Each of the 7 crystals of space group P-3m1 below appears with its density, mean nearest-neighbour distance and density of states near the Fermi level. The values come from calculations with PBEsol in VASP.

| crystal | density (g/cm³) | mean nearest-neighbour distance (Å) | DOS within 0.2 eV of the Fermi level (states/eV per atom) |
|---|---|---|---|
| CaAl2Ga2 | 3.5 | 2.68 | 0.47 |
| Ba2NbSiS6 | 4.5 | 2.53 | 0.32 |
| Ti4CN3 | 5.3 | 2.10 | 0.27 |
| Al3CoNi2 | 6.1 | 2.45 | 0.64 |
| Mn2ZnTe3 | 7.0 | 2.79 | 0.49 |
| CoIr2Si6 | 7.9 | 2.36 | 0.32 |
| ZrWN2 | 11.6 | 2.21 | 0.29 |

The mean nearest-neighbour distance ranges from 2.10 Å for Ti4CN3 to 2.79 Å for Mn2ZnTe3. A higher density of states near the Fermi level usually goes with a larger mean nearest-neighbour distance, although the trend is not strict. One exception involves Al3CoNi2 and CaAl2Ga2. Although Al3CoNi2 has the higher density of states near the Fermi level, with 0.64 states/eV per atom against 0.47 states/eV per atom, its mean nearest-neighbour distance of 2.45 Å is smaller than that of CaAl2Ga2, 2.68 Å.